Data set of crystals that contain oxygen with effective electron mass and band gap

With r2SCAN in GPAW, the effective electron mass and band gap were calculated for 13 crystals that contain oxygen. The table collects the results. For the crystal structures, a prior relaxation with PBEsol was used. Unlike the other columns, the mean atomic mass was not calculated but taken from the formula.

```
crystal            structure  electron mass (mₑ)  mean atomic mass (u)  band gap (eV)
Bi2SeO2               I4/mmm               0.188                 105.8          0.913
SnO2                I4_1/amd               0.242                  50.2          2.261
ZrHfPb2O6               P4mm               0.325                  78.0          2.609
SiO2                  P3_121               0.497                  20.0          6.547
BaZrO3      cubic perovskite               0.501                  55.3          3.736
CsCaHfNbO6             F-43m               0.540                  54.0          2.943
SiO2                  C222_1               0.555                  20.0          6.271
HfSiO4                  Cmmm               0.561                  45.1          2.517
SrTiO3      cubic perovskite               0.595                  36.7          2.309
BAsO4                    I-4               0.673                  25.0          5.209
LiScO2              I4_1/amd               0.715                  21.0          4.530
Sr2PtTeO6               C2/m               0.846                  59.4          2.481
CaMgC2O6                 R-3               1.954                  18.4          5.811
```

Crystals with a higher mean atomic mass mostly have a smaller band gap, though not every pair follows this. Not every pair follows this. ZrHfPb2O6 has a higher mean atomic mass than SnO2, 78.0 u against 50.2 u, yet its band gap is larger: 2.609 eV against 2.261 eV. The largest band gap in the table belongs to SiO2 (P3_121), at 6.547 eV, and the smallest to Bi2SeO2, at 0.913 eV.